**Calculated effective electron mass and effective hole mass of crystals that contain silicon**

Calculated effective electron mass and effective hole mass are given for 11 crystals that contain silicon, using AM05 as implemented in SIESTA. The structures used here come from relaxations with PBEsol.

```json
[
  {"crystal": "ZrSi2O6 (C2)", "electron mass (mₑ)": 0.807, "hole mass (mₑ)": 4.2},
  {"crystal": "Si2SnO6 (C2)", "electron mass (mₑ)": 0.597, "hole mass (mₑ)": 2.9},
  {"crystal": "Si2CO6 (C2)", "electron mass (mₑ)": 0.621, "hole mass (mₑ)": 2.6},
  {"crystal": "HfSi2SnO8 (Pm)", "electron mass (mₑ)": 0.459, "hole mass (mₑ)": 1.7},
  {"crystal": "Hf3Si3N8 (R3)", "electron mass (mₑ)": 0.981, "hole mass (mₑ)": 1.5},
  {"crystal": "SiGeO4 (P-42_1m)", "electron mass (mₑ)": 0.356, "hole mass (mₑ)": 1.3},
  {"crystal": "TiSiC2 (P3m1)", "electron mass (mₑ)": 0.460, "hole mass (mₑ)": 1.2},
  {"crystal": "SiO2 (rutile)", "electron mass (mₑ)": 0.520, "hole mass (mₑ)": 1.2},
  {"crystal": "Si5GeN8 (Pm)", "electron mass (mₑ)": 0.507, "hole mass (mₑ)": 1.0},
  {"crystal": "SiGeAs2O (Cc)", "electron mass (mₑ)": 0.339, "hole mass (mₑ)": 0.5},
  {"crystal": "SiGe (R3m)", "electron mass (mₑ)": 0.257, "hole mass (mₑ)": 0.2}
]
```

Effective electron masses range from 0.257 mₑ for SiGe to 0.981 mₑ for Hf3Si3N8. Crystals with a larger effective electron mass tend to have a larger effective hole mass as well. An exception is Hf3Si3N8, whose effective electron mass of 0.981 mₑ exceeds that of Si2SnO6 (0.597 mₑ), yet whose effective hole mass (1.5 mₑ) is smaller than that of Si2SnO6 (2.9 mₑ). On average, effective electron mass is 0.365 mₑ for the 4 crystals that contain germanium and 0.635 mₑ for the rest.